Crystals that contain tantalum: electron mean free path at 300 K and c-axis Drude plasma energy

This brief covers 11 crystals that contain tantalum. Their electron mean free path at 300 K and c-axis Drude plasma energy were calculated with r2SCAN, run in the unnamed plane-wave code. Mean atomic masses are taken from the formulae, not from the calculations.

```
crystal	electron mean free path at 300 K (nm)	c-axis Drude plasma energy (eV)	mean atomic mass (u)
Ta2NbN3 (P-62m)	31	3.117	82.80
TaSiSb (P4/nmm)	15	2.358	110.27
Ta2AlC (R3m)	11	2.466	100.22
Ta3Mo2 (R-3m)	9	5.564	146.95
TaAu3 (P4/mmm)	9	5.176	192.96
Ta3Mo2 (I4/mmm)	8	6.095	146.95
TaNbSi (P3m1)	8	4.092	100.65
TaNiGe (P6_3mc)	7	4.645	104.09
TiTa2Mo3 (P4/mmm)	5	6.896	116.27
TiTaMo2 (P4mm)	4	5.235	105.18
TaNbC2 (R-3m)	3	6.708	74.47
```

Where the electron mean free path at 300 K is longer, the c-axis Drude plasma energy is mostly lower. Compare Ta3Mo2 (R-3m) with TaNiGe: the electron mean free path at 300 K is 9 nm against 7 nm, so longer for Ta3Mo2 (R-3m), while the c-axis Drude plasma energy of Ta3Mo2 (R-3m) is higher, 5.564 eV against 4.645 eV.